**Data on crystals that contain lithium: density and volume per atom**

This table gives density and volume per atom for 12 crystals that contain lithium. They were computed in MACE at the MACE-MPA-0 level. Unlike the other columns, the mean atomic mass follows directly from each formula.

| crystal | mean atomic mass (u) | density (g/cm³) | volume per atom (Å³) |
|---|---|---|---|
| LiSbTe2 (Pnnm) | 96.0 | 5.5 | 29.2 |
| LiBr (zinc blende) | 43.4 | 2.8 | 26.2 |
| LiZnSn2 (P-3m1) | 77.4 | 5.8 | 22.1 |
| LiGaS2 (Pna2_1) | 35.2 | 2.8 | 20.7 |
| LiZnSb (P6_3mc) | 64.7 | 5.2 | 20.7 |
| Li4Ag2BiSb (P-4m2) | 71.8 | 6.3 | 19.0 |
| LiAgB2S4 (I-4) | 33.1 | 3.5 | 15.5 |
| NaLiHf4Bi2O12 (Pm) | 67.7 | 8.5 | 13.2 |
| Li3Co2SbO6 (C2/m) | 29.7 | 4.9 | 10.1 |
| LiMg6FeO8 (P4/mmm) | 21.0 | 3.6 | 9.7 |
| Li3AlGa2O6 (P-31m) | 23.6 | 4.3 | 9.1 |
| LiF (rock salt) | 13.0 | 2.5 | 8.6 |

The density is highest for NaLiHf4Bi2O12 (8.5 g/cm³) and lowest for LiF (2.5 g/cm³). The mean atomic mass and the density tend to rise together: a higher mean atomic mass usually goes with a higher density. The tendency does not hold for LiBr and Li3AlGa2O6. Although the mean atomic mass of LiBr, 43.4 u, is higher than that of Li3AlGa2O6, 23.6 u, its density of 2.8 g/cm³ is lower than the 4.3 g/cm³ of Li3AlGa2O6. LiBr is less dense than Li3AlGa2O6 even with heavier atoms. Density equals mean atomic mass over volume per atom, and the atoms of LiBr occupy more space (26.2 Å³ against 9.1 Å³). That volume difference is the cause.